Lattice parameter a, density and band gap: results for crystals of space group R3m that contain selenium

We ran PW91 calculations in SIESTA 5.4.2 for 10 crystals of space group R3m that contain selenium. The table shows the resulting lattice parameter a, density and band gap.

| crystal | a (Å) | density (g/cm³) | band gap (eV) |
|---|---|---|---|
| Mg5Zn3Se8 | 3.841 | 4.77 | 0.151 |
| Mg2SeS | 4.159 | 2.60 | 2.649 |
| Cd5SeS4 | 4.203 | 4.86 | 0.763 |
| Mg4Se3S | 4.208 | 2.88 | 2.628 |
| ZnCdSe2 | 4.224 | 5.20 | 0.705 |
| Hg2SeS | 4.335 | 7.36 | 0.000 |
| AuBiTeSe | 4.336 | 9.41 | 0.000 |
| ZnHgTeSe | 4.376 | 6.68 | 0.000 |
| MgHg4Te2Se3 | 4.527 | 6.74 | 0.000 |
| CdHgTeSe | 4.561 | 6.47 | 0.000 |

The lattice parameter a and the band gap mostly run against each other: a larger lattice parameter a usually means a smaller band gap. Mg4Se3S and Mg5Zn3Se8 break the trend. With 4.208 Å, the lattice parameter a of Mg4Se3S is larger than the 3.841 Å of Mg5Zn3Se8. The band gap of Mg4Se3S is larger, though: 2.628 eV against 0.151 eV. The lattice parameter a of Cd5SeS4 is 4.203 Å, close to the 4.208 Å of Mg4Se3S. Yet the band gap is 0.763 eV for Cd5SeS4 and 2.628 eV for Mg4Se3S. Measured band gaps are usually larger than those from PW91.